### Comparing bulk modulus and density of states near the Fermi level across elemental crystals

This table gives calculated bulk modulus and density of states near the Fermi level for 9 elemental crystals. All values come from r2SCAN+D4 calculations that we run in VASP.

```
crystal  structure  bulk modulus (GPa)  DOS within 0.2 eV of the Fermi level (states/eV per atom)
Ba             bcc                8.65                                                        1.2
Ca             fcc               19.41                                                        1.1
K              fcc                3.68                                                        0.7
Bi           Pm-3m               53.26                                                        0.5
Se           Pm-3m               80.50                                                        0.5
Mg             fcc               39.44                                                        0.4
Si           Pm-3m              107.20                                                        0.4
As           Pm-3m               87.51                                                        0.4
Al             fcc               96.30                                                        0.3
```

Most crystals follow one pattern here: the higher the bulk modulus, the lower the density of states near the Fermi level. Compared with Mg, Se goes against the trend. It has a higher bulk modulus, 80.50 GPa instead of 39.44 GPa, and still its density of states near the Fermi level of 0.5 states/eV per atom is higher than the 0.4 states/eV per atom of Mg. Of all the crystals here, Ba shows the highest density of states near the Fermi level, at 1.2 states/eV per atom, while Al shows the lowest density of states near the Fermi level, at 0.3 states/eV per atom.